Below are electronic permittivity, volume per atom and maximum zone-centre phonon frequency without LO shift for 13 crystals of two elements. All numbers come from r2SCAN calculations run in the unnamed code.

\begin{tabular}{lrrr}
\hline
crystal & electronic relative permittivity & volume per atom (Å³) & max. phonon at Γ, no LO shift (cm⁻¹) \\
\hline
Li2S (antifluorite) & 3.63 & 15.36 & 379.93 \\
CaC2 (C2/m) & 3.67 & 16.15 & 1931.31 \\
GaN (NiAs type) & 7.80 & 9.60 & 628.32 \\
MgTe (P4\_2/mnm) & 4.75 & 35.23 & 277.19 \\
SiO2 (Pa-3) & 3.74 & 7.31 & 832.43 \\
In2O3 (Ia-3) & 4.32 & 13.10 & 619.90 \\
Lu2O3 (C2/m) & 4.15 & 12.95 & 639.69 \\
AgI (zinc blende) & 4.63 & 35.58 & 96.01 \\
BeO (P4\_2/mnm) & 2.88 & 7.11 & 996.61 \\
SiF3 (Fm-3m) & 2.30 & 14.71 & 676.93 \\
In2O3 (Pbcn) & 4.68 & 12.34 & 618.63 \\
Na2O (antifluorite) & 2.86 & 13.84 & 297.96 \\
CaF2 (fluorite) & 2.19 & 13.41 & 330.09 \\
\hline
\end{tabular}

Plotted against each other, electronic permittivity and maximum zone-centre phonon frequency without LO shift show no clear pattern for these crystals. Of all entries, GaN has the highest electronic permittivity (7.80) and CaF2 the lowest (2.19). Similar electronic permittivity, different maximum zone-centre phonon frequency without LO shift: Li2S has 3.63 and 379.93 cm⁻¹, CaC2 has 3.67 and 1931.31 cm⁻¹.